### Computed density of states near the Fermi level and mean nearest-neighbour distance for films with (11-20) faces that contain nitrogen

The table lists the density of states near the Fermi level and mean nearest-neighbour distance of 8 films with (11-20) faces that contain nitrogen, calculated with PBEsol in VASP 6.6.1.

```
crystal,crystal structure,film,DOS within 0.2 eV of the Fermi level (states/eV per atom),mean nearest-neighbour distance (Å)
Ca2N(11-20),R-3m,8.9 Å,0.36,2.2645
NbMoN2(11-20),P-6m2,7.3 Å,0.41,2.0782
TaN(11-20),–,"9 Å, Ta at the surface",0.50,2.1445
Zr2CN(11-20),R-3m,9.8 Å,0.40,2.2172
Ta3W2N5(11-20),–,"7 Å, W at the surface",0.51,2.1226
TiN(11-20),–,"7 Å, Ti at the surface",0.62,2.0149
NbVN2(11-20),P-6m2,4.3 Å,0.86,1.9317
TiMoN(11-20),P3m1,6.0 Å,0.67,1.9934
```

The density of states near the Fermi level ranges from 0.36 states/eV per atom for Ca2N(11-20) to 0.86 states/eV per atom for NbVN2(11-20). Crystals with a higher density of states near the Fermi level mostly have a smaller mean nearest-neighbour distance. TaN(11-20) and NbMoN2(11-20) run against this tendency. The density of states near the Fermi level is 0.50 states/eV per atom for TaN(11-20) and 0.41 states/eV per atom for NbMoN2(11-20), but the mean nearest-neighbour distance of TaN(11-20), 2.1445 Å, is larger than that of NbMoN2(11-20), 2.0782 Å.